Calculations with optB86b-vdW, run in VASP, provide the densities of states near the Fermi level of the 9 crystals that contain tin below. A separate method, r2SCAN, supplies the relaxed crystal structures used here. The calculations do not produce the mean atomic mass. The formula alone determines it.

```
crystal              mean atomic mass (u)  DOS within 0.2 eV of the Fermi level (states/eV per atom)
SiSn2Pb (P2_1/m)                      118                                                       0.11
ScAgSn (P-62m)                         91                                                       0.22
SiSn (C2/c)                            73                                                       0.24
AgAu2Sn (Amm2)                        155                                                       0.29
Si3Sn2C3 (P3m1)                        45                                                       0.32
InCuAu2Sn4 (P2/m)                     131                                                       0.43
Pd3Pt2Ge2Sn3 (P3m1)                   121                                                       0.49
La2Ni2Sn (P4/mbm)                     103                                                       0.74
Nb6AlSn (Pm-3)                         88                                                       1.43
```

No crystal here exceeds Nb6AlSn in density of states near the Fermi level (1.43 states/eV per atom), and none falls below SiSn2Pb (0.11 states/eV per atom). The table reveals no clear link between the density of states near the Fermi level and the mean atomic mass. Among the crystals that contain silicon, 3 in number, the density of states near the Fermi level averages 0.22 states/eV per atom. Among the rest it averages 0.60 states/eV per atom.